**Crystals of space group R3c: calculated band gaps**

The table lists the band gaps of 11 crystals of space group R3c, calculated with LDA (VWN) in FLEUR. All calculations start from structures relaxed with PBEsol. The column with the mean atomic mass follows from the formula alone.

| crystal | band gap (eV) | mean atomic mass (u) |
|---|---|---|
| AlGaO3 | 3.87 | 29 |
| MgTiO3 | 3.39 | 24 |
| LuGaO3 | 3.38 | 59 |
| ScBiO3 | 3.07 | 60 |
| AlBiO3 | 2.85 | 57 |
| ScInO3 | 2.83 | 42 |
| CdTiO3 | 2.43 | 42 |
| GaInO3 | 1.69 | 47 |
| RuBiO3 | 0.00 | 72 |
| Zr3CN | 0.00 | 60 |
| BiFeO3 | 0.00 | 63 |

With nearly equal mean atomic mass, 59 u for LuGaO3 and 60 u for Zr3CN, the two crystals still differ clearly in band gap, 3.38 eV compared with 0.00 eV. Crystals with a higher mean atomic mass mostly have a smaller band gap. LuGaO3 and CdTiO3 run against this tendency. The mean atomic mass is 59 u for LuGaO3 and 42 u for CdTiO3, but the band gap of LuGaO3, 3.38 eV, is larger than that of CdTiO3, 2.43 eV. The comparison of ScBiO3 with GaInO3 likewise departs from the trend: with a higher mean atomic mass of 60 u against 47 u, ScBiO3 still has a larger band gap, 3.07 eV compared with 1.69 eV.